## On the lattice parameter a and width of the top valence band of crystals with the zinc-blende structure

The table below lists the lattice parameter a and width of the top valence band of 11 crystals with the zinc-blende structure, as they were calculated with LDA in the unnamed code.

```
crystal  a (Å)  top valence band width (eV)
CdTe     6.409                          2.4
BP       4.491                          5.7
ZnS      5.297                          3.0
BeS      4.796                          3.6
BeTe     5.554                          3.4
GaN      4.455                          3.9
MgTe     6.368                          1.6
CuI      5.862                          1.9
InP      5.827                          3.0
BeSe     5.082                          3.5
CdS      5.757                          2.4
```

As a tendency, the lattice parameter a decreased across the table as the width of the top valence band increased. One exception was CdTe: its width of the top valence band was larger than that of CuI (2.4 eV against 1.9 eV), yet its lattice parameter a, 6.409 Å, was larger than the 5.862 Å of CuI. Of all the crystals listed, BP had the largest width of the top valence band and MgTe the smallest. The series BeS 3.6 eV, BeSe 3.5 eV, BeTe 3.4 eV showed a steady fall of the width of the top valence band as one element was replaced by the next one down its group.